### Calculated change in volume per atom and distance to the site's neighbours of point defects in crystals that contain magnesium

The table lists the calculated change in volume per atom and distance to the site's neighbours of 16 point defects in crystals that contain magnesium. All values were obtained with PET-OMAD-S in UPET 0.3.1.

<table>
<tr><th>crystal</th><th>crystal structure</th><th>defect</th><th>change in volume (%)</th><th>mean distance to neighbours (Å)</th></tr>
<tr><td>MgNi3C</td><td>Pm-3m</td><td>P-doped, cell of 40 atoms</td><td>3.738</td><td>2.11</td></tr>
<tr><td>MgZn2</td><td>P6_3/mmc</td><td>Pb-doped, cell of 36 atoms</td><td>2.060</td><td>3.11</td></tr>
<tr><td>LiMgSb</td><td>half-Heusler</td><td>Bi-doped, cell of 24 atoms</td><td>0.888</td><td>2.76</td></tr>
<tr><td>Mg2ZnCdO4</td><td>P4mm</td><td>Ga-doped, cell of 32 atoms</td><td>0.161</td><td>2.12</td></tr>
<tr><td>MgPb2SeS2</td><td>P-3m1</td><td>12.5% As, +3% biaxial strain in the (0001) plane</td><td>0.135</td><td>2.87</td></tr>
<tr><td>Li2Mg2BiAs</td><td>P-4m2</td><td>12.5% Sn</td><td>-0.153</td><td>2.79</td></tr>
<tr><td>MgCd3Se2S2</td><td>Cmm2</td><td>Al-doped, cell of 32 atoms</td><td>-0.382</td><td>2.36</td></tr>
<tr><td>La2Mg17</td><td>P6_3/mmc</td><td>Cd-doped, cell of 38 atoms</td><td>-0.580</td><td>3.20</td></tr>
<tr><td>Mg2AsI</td><td>P3m1</td><td>11.1% Te, −0.75% biaxial strain in the (0001) plane</td><td>-0.636</td><td>2.77</td></tr>
<tr><td>MgZn5O6</td><td>R3</td><td>Li-doped, cell of 48 atoms</td><td>-0.712</td><td>1.97</td></tr>
<tr><td>BaMg2Bi2</td><td>P-3m1</td><td>25% Sn</td><td>-0.769</td><td>2.93</td></tr>
<tr><td>MgAl</td><td>P2/m</td><td>8.33% Li</td><td>-0.862</td><td>3.06</td></tr>
<tr><td>Mg10InAs</td><td>Amm2</td><td>10% Cd</td><td>-0.916</td><td>3.10</td></tr>
<tr><td>Mg3ZnO4</td><td>Pmm2</td><td>16.7% Li, +0.75% biaxial strain in the (010) plane</td><td>-1.435</td><td>2.09</td></tr>
<tr><td>SrCaMg4</td><td>P6_3mc</td><td>12.5% Cd</td><td>-2.794</td><td>3.04</td></tr>
<tr><td>MgCu2GeTe4</td><td>I-42m</td><td>12.5% As</td><td>-3.188</td><td>2.42</td></tr>
</table>

Of all entries, Cd-doped La2Mg17 has the largest distance to the site's neighbours (3.20 Å) and Li-doped MgZn5O6 the smallest distance to the site's neighbours (1.97 Å). In this set, the distance to the site's neighbours does not follow the change in volume per atom in any clear way. Averaged over the 3 crystals that contain oxygen, the distance to the site's neighbours is 2.06 Å. For the remaining crystals it is 2.81 Å.